Here we look at 6 carbon-doped crystals that contain nitrogen. Their gap between filled and empty levels and distance to the site's neighbours were calculated with LDA in GPAW and are given in the table.

```
crystal	crystal structure	defect	gap between filled and empty levels (eV)	mean distance to neighbours (Å)
Si9Ge3N16	P1	C-doped, cell of 28 atoms	0.53	1.8201
Si3N4	I-43d	C-doped, cell of 28 atoms	0.53	1.8118
Si5GeN8	Pm	C-doped, cell of 42 atoms	0.48	1.8024
MgGeN2	Pna2_1	C-doped, cell of 32 atoms	0.44	2.0243
GaN	zinc blende	C-doped, cell of 32 atoms	0.00	1.9620
Ge5SnN8	R-3m	C-doped, cell of 28 atoms	0.00	2.0316
```

Crystals with a larger distance to the site's neighbours mostly have a smaller gap between filled and empty levels. C-doped Si9Ge3N16 and C-doped Si5GeN8 go against this. Although C-doped Si9Ge3N16 has the larger distance to the site's neighbours of the two, 1.8201 Å against 1.8024 Å, its gap between filled and empty levels is larger, 0.53 eV against 0.48 eV.